The following table holds calculated values. It gives the density of states near the Fermi level and Fermi velocity for 6 crystals of space group Cmmm. The calculations used SCAN in VASP 6.6.1. Before these calculations, the structures were relaxed with another method. That method was PBE. The column for mean atomic mass needs no calculation. It is taken from the chemical formula.

```
crystal  DOS within 0.2 eV of the Fermi level (states/eV per atom)  mean atomic mass (u)  mean Fermi velocity (×10⁵ m/s)
TaW                                                           0.73                   182                             6.5
BaSb2                                                         0.50                   127                             4.9
Ni3Pt                                                         0.87                    93                             3.2
TiMo                                                          1.14                    72                             4.5
TiNb                                                          1.62                    70                             3.7
V3Ga                                                          1.07                    56                             3.0
```

The highest Fermi velocity belongs to TaW. The lowest Fermi velocity belongs to V3Ga. In most cases, the crystal with the higher mean atomic mass also has the higher Fermi velocity. Compare Ni3Pt with TiMo. The mean atomic mass is higher for Ni3Pt (93 u against 72 u). The Fermi velocity is lower for Ni3Pt (3.2 ×10⁵ m/s against 4.5 ×10⁵ m/s). This runs against the tendency.